For 17 crystals of space group Pmm2, we calculated formation energy, mean nearest-neighbour distance and density with MACE-MPA-0, using MACE. The results are given in the following table.

```
crystal      formation energy (eV/atom)  mean nearest-neighbour distance (Å)  density (g/cm³)
MgCdSeS                          -0.979                                2.543             3.86
MgSnS2                           -0.838                                2.669             3.96
NaLiCdSiO4                       -1.853                                1.961             4.33
Y2InTlSe2O2                      -1.686                                2.506             4.82
Sr2ZrTiO6                        -3.313                                2.091             4.94
GaIn3As3P                        -0.260                                2.587             5.07
YTlSeO                           -1.716                                2.501             5.37
Zr3NbO8                          -3.233                                2.064             5.96
TiAlCoCu                         -0.224                                2.445             6.14
CaSn2PbO6                        -1.900                                2.133             6.90
Nb3AlCN3                         -0.760                                2.145             6.98
ZrTiPb2O6                        -2.521                                2.046             7.32
TiTaAl4Co6                       -0.509                                2.514             7.71
ZrTiTa2Si4                       -0.380                                2.620             7.94
In2Ni6BiSb                       -0.039                                2.533             9.28
NiIrSi2                          -0.502                                2.367            10.08
In2Cd3Pt3                        -0.197                                2.844            12.67
```

There is a general tendency for the mean nearest-neighbour distance to be larger in crystals whose formation energy is higher. An exception is found in TiAlCoCu and MgSnS2. The formation energy is -0.224 eV/atom for TiAlCoCu and -0.838 eV/atom for MgSnS2, so TiAlCoCu has the higher formation energy, while its mean nearest-neighbour distance, 2.445 Å, is smaller than that of MgSnS2, 2.669 Å. A further exception appears for NiIrSi2 and MgCdSeS. Here NiIrSi2 has a higher formation energy, -0.502 eV/atom compared with -0.979 eV/atom, but a mean nearest-neighbour distance that is smaller, 2.367 Å compared with 2.543 Å. Among these crystals, In2Ni6BiSb has the highest formation energy (-0.039 eV/atom), while Sr2ZrTiO6 has the lowest (-3.313 eV/atom). Crystals that contain oxygen, of which there are 7, show a mean formation energy of -2.317 eV/atom, while the other crystals average -0.469 eV/atom.